# Calculated values of band gaps for crystals of space group Imm2

Using GPAW, we computed the band gaps of 8 crystals of space group Imm2 at the PBEsol level. The results are listed in the table. Structural relaxation had been carried out separately with r2SCAN before the properties were computed. The mean atomic mass listed in the table is not a calculated quantity but follows directly from the chemical formula.

\begin{tabular}{lrr}
\hline
crystal & band gap (eV) & mean atomic mass (u) \\
\hline
Si5GeC4 & 0.0 & 26.11 \\
MgZn2S3 & 2.4 & 41.87 \\
Si5Sn & 0.3 & 43.19 \\
W2SiGeO8 & 0.2 & 49.70 \\
V2SeS & 0.0 & 53.23 \\
NbWMoSi6 & 0.0 & 60.13 \\
Si2Ge2PbC & 0.0 & 70.11 \\
ZnCd2SeS2 & 1.0 & 72.22 \\
\hline
\end{tabular}

The 3 crystals that contain sulfur have a mean band gap of 1.1 eV, compared with 0.1 eV for the remaining crystals. The band gap and the mean atomic mass vary largely independently of one another in the present data.

As is usual for PBEsol, the calculated band gaps are expected to be smaller than measured ones. Not every crystal treated here is necessarily one that can be made, since calculations of this kind do not show this, and some exist only on paper.